# Results for crystals that contain nitrogen: densities of states near the Fermi level

We calculate the densities of states near the Fermi level of 11 crystals that contain nitrogen with LDA in Elk, and the table below gives the results. The crystal structures come from an earlier relaxation with PBEsol. We add the mean atomic mass from the formula. It is not a result of the calculations.

| crystal | structure | DOS within 0.2 eV of the Fermi level (states/eV per atom) | mean atomic mass (u) |
|---|---|---|---|
| ScN | rock salt | 0.03 | 29 |
| TiN | rock salt | 0.41 | 31 |
| TiN | NiAs type | 0.35 | 31 |
| Ti2VCN2 | I4/mmm | 0.40 | 31 |
| Ti2NbCN2 | I4/mmm | 0.34 | 38 |
| TaVN2 | P-6m2 | 0.32 | 65 |
| HfMoCN | P3m1 | 0.35 | 75 |
| TaNbN2 | Imm2 | 0.08 | 75 |
| PrN | rock salt | 3.78 | 77 |
| TiWN | P3m1 | 0.40 | 82 |
| HfN | NiAs type | 0.26 | 96 |

The density of states near the Fermi level ranges from 0.03 states/eV per atom for ScN to 3.78 states/eV per atom for PrN. No clear tendency connects density of states near the Fermi level and mean atomic mass in the table.